## Computed values for crystals of space group I4/mmm: minimum direct gaps

The table covers 11 crystals of space group I4/mmm. Its columns give the minimum direct gaps, as calculated with PBEsol in SIESTA. The calculations used structures relaxed beforehand with r2SCAN. The mean atomic mass depends only on the formula. The calculations do not affect it.

| crystal | minimum direct gap (eV) | mean atomic mass (u) |
|---|---|---|
| Sr2TiO4 | 2.13 | 41 |
| Y2MgO4 | 3.08 | 38 |
| Sr2ZrO4 | 3.24 | 47 |
| BaO2 | 2.14 | 56 |
| Nb2O5 | 0.85 | 38 |
| Ba2SnO4 | 2.88 | 65 |
| Sr2HfO4 | 3.74 | 60 |
| Lu2MgO4 | 3.28 | 63 |
| Mg4ZnO5 | 3.69 | 24 |
| In2CdF4 | 2.56 | 60 |
| Ca3H2I4 | 2.57 | 70 |

The minimum direct gap ranges from 0.85 eV for Nb2O5 to 3.74 eV for Sr2HfO4. These crystals show no clear trend in the minimum direct gap with the mean atomic mass. The minimum direct gap increases steadily along the series Sr2TiO4 2.13 eV, Sr2ZrO4 3.24 eV, Sr2HfO4 3.74 eV. Averaged over the 3 crystals that contain magnesium, the minimum direct gap is 3.35 eV. Averaged over the others, it is 2.51 eV.